### Computed formation energy, effective electron mass and mean nearest-neighbour distance for crystals that contain strontium

Below are the formation energy, effective electron mass and mean nearest-neighbour distance of 9 crystals that contain strontium. All values were calculated with PBE in CP2K.

```
crystal             formation energy (eV/atom)  electron mass (mₑ)  mean nearest-neighbour distance (Å)
SrZn2N2 (P-3m1)                         -0.294               0.071                                 2.27
Sr2PtSO6 (C2/m)                         -1.615               0.806                                 1.91
Sr2MnSnO6 (P-3m1)                       -2.060               0.928                                 2.09
BaSrTi2O6 (P4/mmm)                      -3.103               0.587                                 2.15
Ba2SrTi3O9 (Amm2)                       -3.118               0.816                                 2.06
BaSrZr2O6 (Fm-3m)                       -3.275               0.481                                 2.28
Sr2ZrHfO6 (Pmna)                        -3.370               0.616                                 2.18
BaSrHf2O6 (P4/mmm)                      -3.415               0.475                                 2.24
BaSrF4 (P4/mmm)                         -3.892               0.525                                 2.61
```

Crystals with a larger mean nearest-neighbour distance mostly had a smaller effective electron mass. This did not hold for Sr2MnSnO6 and Sr2PtSO6. Sr2MnSnO6 had a larger mean nearest-neighbour distance (2.09 Å, against 1.91 Å for Sr2PtSO6), and yet its effective electron mass was larger: 0.928 mₑ against 0.806 mₑ.

Another pair that did not follow the tendency was BaSrF4 and SrZn2N2. BaSrF4 had the larger mean nearest-neighbour distance (2.61 Å versus 2.27 Å), but its effective electron mass was larger, at 0.525 mₑ against 0.071 mₑ. The smallest mean nearest-neighbour distance in the table belonged to Sr2PtSO6 (1.91 Å), the largest to BaSrF4 (2.61 Å).